**Crystals that contain nickel: density and formation energy**

Here you will find calculated values of the density and formation energy for 11 crystals that contain nickel. The calculations were done with LDA in SIESTA 5.4.2. The mean atomic mass needs no calculation. It is given by the formula of each crystal.

```
crystal             mean atomic mass (u)  density (g/cm³)  formation energy (eV/atom)
Ni3PtSi3Ge (Pm)                     66.0            8.618                      -0.546
Fe4Co3Ni (Im-3m)                    57.4            8.939                       0.048
NiS (zinc blende)                   45.4            5.030                      -0.508
FeNi (P4/mmm)                       57.3            9.214                      -0.044
NiMo3 (Cu3Au type)                  86.6           10.430                       0.087
NiCuAgSn (F-43m)                    87.2           10.091                       0.090
NiPtGe2 (Pmc2_1)                    99.8           11.468                      -0.381
NiPtMo (Imm2)                      116.6           14.652                      -0.287
NiAgPCl (R3m)                       58.2            6.115                      -0.282
Al6NiCu4Ru (P2/m)                   48.0            6.064                      -0.261
ZrHfNiP (Pm)                        89.8            9.535                      -1.083
```

The density ranges from 5.030 g/cm³ for NiS to 14.652 g/cm³ for NiPtMo. Crystals with a higher density mostly have a higher mean atomic mass as well, though not in every case. Compare FeNi with Ni3PtSi3Ge. Although FeNi has the higher density (9.214 g/cm³, against 8.618 g/cm³ for Ni3PtSi3Ge), its mean atomic mass of 57.3 u is lower than the 66.0 u of Ni3PtSi3Ge. The lower density of Ni3PtSi3Ge comes from the space its atoms take up. The volume per atom is 12.719 Å³, against 10.320 Å³ for FeNi, which more than offsets the heavier atoms. Averaged over the 3 crystals that contain platinum, the density is 11.579 g/cm³. For the remaining crystals the mean is 8.177 g/cm³.